Here are the calculated formation energy and volume per atom of 9 crystals of space group Pm that contain sulfur. Method: LDA, run in SIESTA 5.4.2. Expect slightly high densities: LDA usually gives slightly smaller volumes than measured.

```
crystal      formation energy (eV/atom)  volume per atom (Å³)
Pt4TeSe6S                       -0.3301                  20.2
W3MoTe4S4                       -0.4422                  21.2
Ti2W2Te6SeS                     -0.4637                  23.7
Mo4TeSe6S                       -0.7178                  19.8
ReMo3Se3S5                      -0.8325                  17.8
NbW2MoSe5S3                     -0.8420                  19.1
Ta3NbS10                        -0.8451                  23.4
WMo3TeS7                        -0.8711                  18.3
ZrWTe2S2                        -0.9030                  22.9
```

The formation energy and the volume per atom show no clear relation in this table. Of the crystals, 5 contain molybdenum. Their mean volume per atom is 19.2 Å³, against 22.5 Å³ for the others.